## Work function and density of states near the Fermi level in a set of films with (001) faces that contain arsenic

For 7 films with (001) faces that contain arsenic we calculated the work function and density of states near the Fermi level with PBEsol, using GPAW 26.7.0, and the results are collected in the following table.

```
crystal          crystal structure                     film  work function (eV)  DOS within 0.2 eV of the Fermi level (states/eV per atom)
Pd3As4P2(001)                    –    9 Å, P at the surface               4.827                                                      0.277
V3Si4As2(001)                 C222                    6.4 Å               4.354                                                      0.858
Pd3Bi2As4(001)                   –   9 Å, Bi at the surface               4.387                                                      0.510
ZrNi4As2(001)             P4_2/mnm                    9.3 Å               4.573                                                      0.824
MoAs(001)                     Pnma                    9.6 Å               4.666                                                      0.852
Ti4ZnAs4Se(001)             I4/mmm                    5.1 Å               4.343                                                      1.063
PtAs2(001)                       –  11 Å, As at the surface               4.672                                                      0.421
```

Crystals with a larger work function mostly have a lower density of states near the Fermi level. MoAs(001) and Pd3Bi2As4(001) go against this. Although MoAs(001) has the larger work function of the two, 4.666 eV against 4.387 eV, its density of states near the Fermi level is higher, 0.852 states/eV per atom against 0.510 states/eV per atom. The work function spans from 4.343 eV for Ti4ZnAs4Se(001) to 4.827 eV for Pd3As4P2(001).